## Films with (010) faces: mean nearest-neighbour distance and surface energy

The table below gives calculated mean nearest-neighbour distance and surface energy for 14 films with (010) faces, obtained with PET-OMAD-S as implemented in UPET 0.3.1.

| crystal | crystal structure | film | mean nearest-neighbour distance (Å) | surface energy (J/m²) |
|---|---|---|---|---|
| Nb2S5(010) | Pmmn | 22.6 Å | 2.2700 | 0.6 |
| Li2O(010) | Pnma | 6.2 Å | 1.8578 | 0.8 |
| Mg2Zn2Te3S(010) | Cm | 10.6 Å | 2.4891 | 0.3 |
| Ga2S3(010) | Cc | 9.5 Å | 2.2268 | 0.5 |
| Zr2HfTiN2(010) | Amm2 | 7.6 Å | 2.1478 | 2.2 |
| TiSi(010) | Cmmm | 16.8 Å | 2.6263 | 1.3 |
| SiGeN2O(010) | Cm | 7.5 Å | 1.6903 | 1.9 |
| GaAlAs2(010) | Pmc2_1 | 20.8 Å | 2.4394 | 0.7 |
| TiPtSiGe(010) | Pmc2_1 | 6.5 Å | 2.4451 | 1.6 |
| Al2Cu(010) | Cmmm | 17.4 Å | 2.6374 | 1.2 |
| CsGaSe3(010) | P2_1/c | 19.2 Å | 2.6260 | 0.1 |
| TiTa2C3(010) | Immm | 8.9 Å | 2.1271 | 1.8 |
| TiSi2(010) | Fddd | 8.2 Å | 2.4977 | 2.2 |
| NbPt2(010) | Immm | 7.9 Å | 2.7288 | 2.8 |

Within this table, mean nearest-neighbour distance and surface energy show no clear relationship. Although their mean nearest-neighbour distance is almost identical, 2.6263 Å for TiSi(010) and 2.6260 Å for CsGaSe3(010), the two differ markedly in surface energy: 1.3 J/m² against 0.1 J/m².